# Calculated maximum atomic spin moments of crystals with the rock-salt structure

The table below gives maximum atomic spin moments for 11 crystals with the rock-salt structure, calculated with PBE using Elk. Before these calculations, all structures had been relaxed with PBEsol. The mean atomic mass in the table is not a result of the calculations. It follows directly from the formula.

| crystal | max. spin moment of an atom (μB) | mean atomic mass (u) |
|---|---|---|
| CoH | 1.193 | 30.0 |
| CrN | 1.891 | 33.0 |
| MnN | 2.399 | 34.5 |
| FeTe | 2.442 | 91.7 |
| MnTe | 3.955 | 91.3 |
| TbAs | 5.881 | 116.9 |
| GdS | 6.754 | 94.7 |
| GdBi | 6.887 | 183.1 |
| GdSb | 6.904 | 139.5 |
| GdAs | 6.921 | 116.1 |
| GdP | 6.928 | 94.1 |

Of the crystals listed, GdP has the largest maximum atomic spin moment (6.928 μB) and CoH the smallest (1.193 μB). Across the table, a larger maximum atomic spin moment tends to go with a higher mean atomic mass. Compare GdP with TbAs. Although GdP has the larger maximum atomic spin moment (6.928 μB, against 5.881 μB), its mean atomic mass of 94.1 u is lower than the 116.9 u of TbAs.